Calculated maximum atomic spin moment, density of states near the Fermi level and degree of spin polarisation near the Fermi level are given for 15 crystals that contain iron, using r2SCAN as implemented in GPAW. Prior to these calculations, the geometries were relaxed using PBEsol. The formula alone determines the mean atomic mass listed in the table.

```
crystal,structure,mean atomic mass (u),max. spin moment of an atom (μB),DOS within 0.2 eV of the Fermi level (states/eV per atom),degree of spin polarisation (%)
InFe2Rh3,P-3m1,89.2,3.33,0.7,68.11
FeCo2Pt,P4/mmm,92.2,3.06,0.7,63.26
FeCoPt2,Heusler,126.2,3.24,0.7,63.21
Fe2C,Pnnm,41.2,2.00,0.6,62.47
FeCo,P4/nmm,57.4,2.79,0.7,61.18
Fe2NiPt,Pmmm,91.4,3.01,0.6,51.65
FePt,P4/mmm,125.5,3.17,0.6,49.79
FeCoB2,Pmc2_1,34.1,1.52,0.4,45.24
Fe2SbTe,P-6m2,90.3,1.92,0.9,35.00
CrFeCoAg,F-43m,68.7,3.14,0.8,31.47
CaZrFe4,F-43m,59.1,2.34,0.8,27.90
AlFe3C,Pm-3m,41.3,1.87,0.7,17.82
FeGe,P6/mmm,64.2,2.13,0.6,7.00
Al2FeB6,C2/m,19.4,2.50,0.2,4.76
ZrFe2,cubic Laves,67.6,2.32,0.5,2.44
```

Where the maximum atomic spin moment is larger, the mean atomic mass is usually higher too. Compared with Fe2SbTe, FeCo has a larger maximum atomic spin moment (2.79 μB versus 1.92 μB) and yet a lower mean atomic mass (57.4 u versus 90.3 u).